# Calculated static permittivity, minimum optical phonon frequency, refractive index and density across crystals that contain silicon

The table lists the static permittivity, minimum optical phonon frequency, refractive index and density of 6 crystals that contain silicon, which we calculate with PBEsol in VASP 6.6.1.

```
crystal,static relative permittivity,min. optical phonon at Γ (cm⁻¹),long-wavelength refractive index,density (g/cm³)
K2SiF6 (Fm-3m),5.72,49.8,1.385,2.78
Mg4SiSnO8 (P3m1),10.77,97.5,1.801,3.91
SnSiO4 (P-4m2),31.71,88.1,2.164,5.52
TiSi2SnO8 (I-4m2),16.40,138.7,2.188,4.76
Si7PbC8 (F-43m),11.73,129.5,2.856,4.64
ZrSi3C4 (Amm2),15.71,146.1,3.301,3.94
```

The table places SnSiO4 at the top in density, with 5.52 g/cm³, and K2SiF6 at the bottom, with 2.78 g/cm³. A higher static permittivity tends to go with a higher density in this set. An exception is ZrSi3C4, whose static permittivity of 15.71 is higher than that of Si7PbC8 (11.73), while its density, 3.94 g/cm³, is lower than that of Si7PbC8, 4.64 g/cm³. Averaged over the 3 crystals that contain oxygen, the density comes to 4.73 g/cm³, against 3.79 g/cm³ for the rest.